The work function, mean nearest-neighbour distance and surface energy shown for these 12 films with (001) faces are calculated values, obtained with PBEsol in CP2K.

<table>
<tr><th>crystal</th><th>crystal structure</th><th>film</th><th>work function (eV)</th><th>mean nearest-neighbour distance (Å)</th><th>surface energy (J/m²)</th></tr>
<tr><td>HfN(001)</td><td>rock salt</td><td>13.5 Å</td><td>2.2</td><td>2.193</td><td>1.8</td></tr>
<tr><td>TiGe2(001)</td><td>Fddd</td><td>4.4 Å</td><td>4.1</td><td>2.601</td><td>1.5</td></tr>
<tr><td>NiGe(001)</td><td>Pnma</td><td>8.6 Å</td><td>4.3</td><td>2.353</td><td>1.6</td></tr>
<tr><td>PdGe(001)</td><td>Pnma</td><td>12.7 Å</td><td>4.3</td><td>2.506</td><td>1.4</td></tr>
<tr><td>Ta2NbC3(001)</td><td>Immm</td><td>19.0 Å</td><td>4.4</td><td>2.181</td><td>3.8</td></tr>
<tr><td>Hg2As3I(001)</td><td>C2/c</td><td>12.5 Å</td><td>4.4</td><td>2.591</td><td>0.6</td></tr>
<tr><td>SnSb(001)</td><td>rock salt</td><td>15.2 Å</td><td>4.5</td><td>3.010</td><td>0.4</td></tr>
<tr><td>WMo2Si6(001)</td><td>C222</td><td>13.2 Å</td><td>4.5</td><td>2.509</td><td>2.2</td></tr>
<tr><td>CoNiAs2(001)</td><td>Pnnm</td><td>3.6 Å</td><td>4.7</td><td>2.327</td><td>0.9</td></tr>
<tr><td>TiIrSi2(001)</td><td>P2_1/m</td><td>18.1 Å</td><td>5.0</td><td>2.415</td><td>2.1</td></tr>
<tr><td>NiB(001)</td><td>Cmcm</td><td>5.9 Å</td><td>5.2</td><td>1.924</td><td>2.9</td></tr>
<tr><td>AlAs(001)</td><td>rock salt</td><td>5.2 Å</td><td>5.3</td><td>2.538</td><td>0.5</td></tr>
</table>

In most rows, mean nearest-neighbour distance and surface energy pull in opposite directions: a larger mean nearest-neighbour distance usually comes with a lower surface energy. WMo2Si6(001) and CoNiAs2(001) do not fit the pattern. The mean nearest-neighbour distance of WMo2Si6(001), 2.509 Å, is larger than that of CoNiAs2(001), 2.327 Å, but its surface energy is higher: 2.2 J/m² versus 0.9 J/m². No other crystal in the table reaches the mean nearest-neighbour distance of SnSb(001), 3.010 Å, and none falls below that of NiB(001), 1.924 Å. With mean nearest-neighbour distances of 2.193 Å and 2.181 Å, HfN(001) and Ta2NbC3(001) are almost level in mean nearest-neighbour distance, but not in surface energy, where they reach 1.8 J/m² and 3.8 J/m².